# Crystals of space group R-3m: mean nearest-neighbour distance and density of states near the Fermi level

The following table gathers calculated mean nearest-neighbour distance and density of states near the Fermi level for 16 crystals of space group R-3m. The calculations were performed in VASP 6.6.1 at the PBE level.

\begin{tabular}{lrr}
\hline
crystal & mean nearest-neighbour distance (Å) & DOS within 0.2 eV of the Fermi level (states/eV per atom) \\
\hline
SnBi & 3.48 & 0.604 \\
BiTe & 3.25 & 0.678 \\
Cd & 3.03 & 0.327 \\
Ca2Zn3Si & 2.88 & 0.476 \\
Sc4Al2CuIr & 2.86 & 0.604 \\
IrRu3 & 2.69 & 1.027 \\
Al4Rh & 2.66 & 0.467 \\
Al2Cu3Ir3 & 2.54 & 0.665 \\
Al4NiAgRu2 & 2.53 & 0.519 \\
Al2Cu3Rh3 & 2.53 & 0.734 \\
Al4Ni2AgRu & 2.53 & 0.303 \\
AlCu2Ru & 2.51 & 0.612 \\
MnCuS2 & 2.49 & 0.284 \\
TiS & 2.43 & 0.821 \\
Hf2PN & 2.38 & 0.223 \\
Mo3N2 & 2.16 & 0.724 \\
\hline
\end{tabular}

Knowing the mean nearest-neighbour distance of a crystal in this set would tell one little about its density of states near the Fermi level. The mean nearest-neighbour distance ranges from 2.16 Å for Mo3N2 to 3.48 Å for SnBi.